Below are the density of states near the Fermi level, Fermi velocity and mean nearest-neighbour distance for 10 crystals with the bcc structure, calculated with rev-vdW-DF2 as implemented in CP2K 2026.2.

| crystal | DOS within 0.2 eV of the Fermi level (states/eV per atom) | mean Fermi velocity (×10⁵ m/s) | mean nearest-neighbour distance (Å) |
|---|---|---|---|
| Ti | 2.20 | 3.08 | 2.80 |
| Hf | 1.87 | 3.97 | 3.05 |
| Zr | 1.68 | 4.28 | 3.08 |
| Cs | 1.27 | 5.27 | 5.12 |
| Rb | 0.89 | 7.38 | 4.83 |
| K | 0.75 | 8.33 | 4.57 |
| Li | 0.47 | 8.67 | 3.00 |
| Tl | 0.49 | 11.69 | 3.41 |
| Ag | 0.28 | 13.91 | 2.84 |
| Al | 0.43 | 16.40 | 2.80 |

Hf and Li have nearly the same mean nearest-neighbour distance (3.05 Å and 3.00 Å), yet their density of states near the Fermi level differs clearly, at 1.87 states/eV per atom and 0.47 states/eV per atom. Sorting by mean nearest-neighbour distance tells little about the density of states near the Fermi level here, as the two do not appear to be related.